For this part of the report, 8 crystals that contain phosphorus were calculated with WC in Elk 10.4.9, and their band gaps are given in the table. The atomic positions and cell shapes came from an earlier relaxation with r2SCAN. The mean atomic mass followed from the formula and was therefore not one of the calculated results.

| crystal | structure | band gap (eV) | mean atomic mass (u) |
|---|---|---|---|
| In4SbAsP2 | P-42m | 0.00 | 89.74 |
| Y4P2Se3 | P-6m2 | 0.00 | 72.72 |
| InP | WC type | 0.00 | 72.90 |
| InP | zinc blende | 0.45 | 72.90 |
| BP | zinc blende | 1.15 | 20.89 |
| AlInP2 | P3m1 | 1.36 | 50.94 |
| AlP | zinc blende | 1.46 | 28.98 |
| GaP | zinc blende | 1.46 | 50.35 |

Crystals with a higher mean atomic mass tended to have a smaller band gap. An exception to this was GaP: its mean atomic mass (50.35 u) was higher than that of BP (20.89 u), but its band gap (1.46 eV) was larger than that of BP (1.15 eV). For BP 1.15 eV, AlP 1.46 eV, GaP 1.46 eV, InP (zinc blende) 0.45 eV, where one element was exchanged for the one below it in its group, the band gap showed no steady trend.